For 11 crystals that contain barium, the table gives maximum lasting d-shell moment and band gap as calculated with PBEsol+DMFT in w2dynamics. Before these calculations, all structures had been relaxed with r2SCAN. DMFT describes the paramagnet at 600 K. The mean atomic mass follows directly from each formula.

| crystal | max. lasting moment of a d shell (μB) | mean atomic mass (u) | band gap (eV) |
|---|---|---|---|
| BaCr3O4 (Cmmm) | 3.850 | 45 | 2.26 |
| BaSrTiNbO6 (F-43m) | 0.142 | 46 | 0.00 |
| BaVO3 (cubic perovskite) | 0.467 | 47 | 0.00 |
| BaFeO3 (cubic perovskite) | 3.808 | 48 | 0.00 |
| BaRu2O6 (P-31m) | 0.743 | 48 | 0.00 |
| Ba2FeF6 (I4/mmm) | 3.903 | 49 | 5.50 |
| Ba2NiF6 (I4/mmm) | 1.927 | 50 | 6.83 |
| Ba2PdF6 (I4/mmm) | 1.819 | 55 | 3.38 |
| Ba6Pd5O15 (R32) | 1.664 | 61 | 1.59 |
| Ba3CaRu2S9 (P-3m1) | 0.205 | 63 | 0.00 |
| Ba2Fe2Se2Br2O (I4/mmm) | 3.863 | 80 | 1.63 |

In most cases, the crystals with the larger band gap also have the larger maximum lasting d-shell moment. One exception is Ba2NiF6. Its band gap is larger than that of Ba2Fe2Se2Br2O, 6.83 eV against 1.63 eV, but its maximum lasting d-shell moment is smaller, 1.927 μB against 3.863 μB. The 3 crystals that contain fluorine have a mean band gap of 5.24 eV, the others one of 0.68 eV.